Calculated formation energy and mean nearest-neighbour distance for crystals of four elements

For this table we calculated the formation energy and mean nearest-neighbour distance of 12 crystals of four elements, using PBE as implemented in VASP. The mean atomic mass column needs no calculation of its own, since the formula fixes it.

```
crystal     structure  formation energy (eV/atom)  mean nearest-neighbour distance (Å)  mean atomic mass (u)
Sc2CrFeO6          R3                     −2.5581                               1.9856                 29.37
V6AlSiC4        P-6m2                     −0.5656                               2.1300                 34.06
ZnAlCuP2         Pmmm                      0.1015                               2.4523                 43.57
Mn2BeSeS2        P3m1                     −0.5401                               2.2889                 43.66
Li2WSnS6           R3                     −0.6242                               2.3978                 50.88
Mg4SnPbP4       I-42m                     −0.2483                               2.7059                 54.70
KSnAsCl2        P-6m2                     −0.8381                               2.7976                 60.73
Zr2ZnInNi        Cmmm                     −0.4149                               2.6362                 84.27
La2SnPbSe6       I4/m                     −0.9476                               2.7705                107.76
ZnPbTeS          Pmmn                     −0.3317                               2.7007                108.06
InSbTe2Se          Pm                     −0.2460                               2.8901                114.15
Al4W4Bi3Sb       Imm2                      0.3953                               2.7848                132.67
```

Crystals with a higher mean atomic mass tend to have a larger mean nearest-neighbour distance as well, though not in every case. An example that goes the other way: the mean atomic mass of ZnPbTeS (108.06 u) is higher than that of KSnAsCl2 (60.73 u), and still ZnPbTeS has a smaller mean nearest-neighbour distance, 2.7007 Å compared with 2.7976 Å. If you sort by mean nearest-neighbour distance, InSbTe2Se comes out on top with 2.8901 Å, while Sc2CrFeO6 sits at the bottom with 1.9856 Å.